Table of mean nearest-neighbour distance and minimum optical phonon frequency for crystals of four elements

Listed below are 6 crystals of four elements with their mean nearest-neighbour distance and minimum optical phonon frequency. All values were computed with PBE using VASP 6.6.1.

| crystal | structure | mean nearest-neighbour distance (Å) | min. optical phonon at Γ (cm⁻¹) |
|---|---|---|---|
| Cu2H2SO | Pm | 1.49 | -72.7 |
| Sc2AlCu3O6 | C2/m | 1.91 | 59.0 |
| Li2HfWO6 | R3 | 1.97 | 139.5 |
| B4SbAsP2 | R3m | 2.02 | 94.0 |
| Sc2SnPbO6 | R-3 | 2.11 | 53.6 |
| SrHfSb2Se2 | P4mm | 2.89 | -31.9 |

Knowing the mean nearest-neighbour distance of a crystal in this table says little about its minimum optical phonon frequency. SrHfSb2Se2 shows the largest mean nearest-neighbour distance of the set, 2.89 Å, and Cu2H2SO the smallest, 1.49 Å. Imaginary phonon frequencies are listed here as negative values. A structure with one or more of them is not stable in this form.